Listed: 14 point defects in crystals that contain scandium, with their change in volume per atom and density of states near the Fermi level from PBE calculations in the unnamed plane-wave code.

| crystal | crystal structure | defect | change in volume (%) | DOS within 0.4 eV of the Fermi level (states/eV per atom) |
|---|---|---|---|---|
| Sc5Ta5Ge6 | Pm | 8.33% Bi | 2.36 | 0.62 |
| Sc6In2CN | Fm-3m | Pb-doped, cell of 40 atoms | 0.08 | 0.38 |
| La3ScGe3 | P-6m2 | Zr-doped, cell of 28 atoms | -0.20 | 0.72 |
| Sc8P3I3 | C2/m | Te-doped, cell of 28 atoms | -0.09 | 0.78 |
| ScNb2VB4 | Amm2 | Cr-doped, cell of 32 atoms | -0.49 | 0.46 |
| ScHf3Al12 | P4mm | Ga-doped, cell of 32 atoms | -0.05 | 0.29 |
| ScTaNb2Re2 | Imm2 | 12.5% Zr | 0.83 | 0.56 |
| NaScBi2Sb2 | Amm2 | 25% Pb | 0.24 | 0.41 |
| ScZnSi | P-6m2 | Ga-doped, cell of 36 atoms | 0.65 | 0.42 |
| ScAg2 | I4/mmm | 11.1% Hf | -0.19 | 0.43 |
| Sc3InN | Pm-3m | 25% Pb | 0.27 | 0.51 |
| ScGa2InSe6 | P-3m1 | As-doped, cell of 30 atoms | 0.21 | 0.29 |
| BaSc4Si3 | P4/mmm | 6.25% Mn | -1.21 | 0.79 |
| ScSe | I4/mmm | I-doped, −1.6% biaxial strain in the (001) plane, cell of 32 atoms | 0.97 | 0.62 |

Sorting by density of states near the Fermi level gives no clear order in the change in volume per atom. The change in volume per atom is largest for Sc5Ta5Ge6 with 8.33% Bi (2.36 %) and smallest for BaSc4Si3 with 6.25% Mn (-1.21 %).